The table below lists the density of states near the Fermi level and distance to the site's neighbours of 15 point defects in crystals that contain titanium, calculated with r2SCAN in the unnamed plane-wave code.

```
crystal     crystal structure                      defect  DOS within 0.4 eV of the Fermi level (states/eV per atom)  mean distance to neighbours (Å)
Ca3TiBi2C               P-6m2   S-doped, cell of 28 atoms                                                        0.5                           3.3506
Ti                        hcp                    3.12% Sr                                                        1.2                           3.0609
HfTi3                  P4/mmm  Mo-doped, cell of 32 atoms                                                        1.5                           2.9798
Ti3In3Ir2               P-62m  Sc-doped, cell of 24 atoms                                                        0.4                           2.9476
TiSiGe                   Fdd2                    8.33% Zr                                                        0.3                           2.7914
TiIr3              Cu3Au type  Hf-doped, cell of 32 atoms                                                        0.7                           2.7691
TiNb2Mo3               P4/mmm  Cr-doped, cell of 24 atoms                                                        1.0                           2.7077
TiCo                CsCl type  Rh-doped, cell of 32 atoms                                                        0.7                           2.6355
TiAlCu2               Heusler  Mn-doped, cell of 32 atoms                                                        0.4                           2.5768
Zr2HfTi3N6                 Cm                     16.7% S                                                        0.4                           2.4826
Ti4Co7Ge6               Im-3m  Ga-doped, cell of 34 atoms                                                        0.7                           2.4131
HfTi3CN3                  R3m  Bi-doped, cell of 32 atoms                                                        0.3                           2.3470
Ti3SiC2              P6_3/mmc   P-doped, cell of 48 atoms                                                        0.3                           2.2851
HfTi2CN2                 Imm2  Mo-doped, cell of 30 atoms                                                        0.3                           2.2324
NaTiO2                    R3m  Co-doped, cell of 28 atoms                                                        0.2                           2.1888
```

Of all entries, S-doped Ca3TiBi2C has the largest distance to the site's neighbours and Co-doped NaTiO2 the smallest distance to the site's neighbours, at 3.3506 Å and 2.1888 Å respectively. A positive relation between density of states near the Fermi level and distance to the site's neighbours is apparent. Crystals whose density of states near the Fermi level is higher generally have a larger distance to the site's neighbours, though not in every case. Ga-doped Ti4Co7Ge6 and TiSiGe with 8.33% Zr go against this tendency. Ga-doped Ti4Co7Ge6 has the higher density of states near the Fermi level of the two (0.7 states/eV per atom against 0.3 states/eV per atom). Yet its distance to the site's neighbours is smaller: 2.4131 Å against 2.7914 Å. Crystals that contain nitrogen, 3 in number, show a mean distance to the site's neighbours of 2.3540 Å, while the others show 2.7255 Å.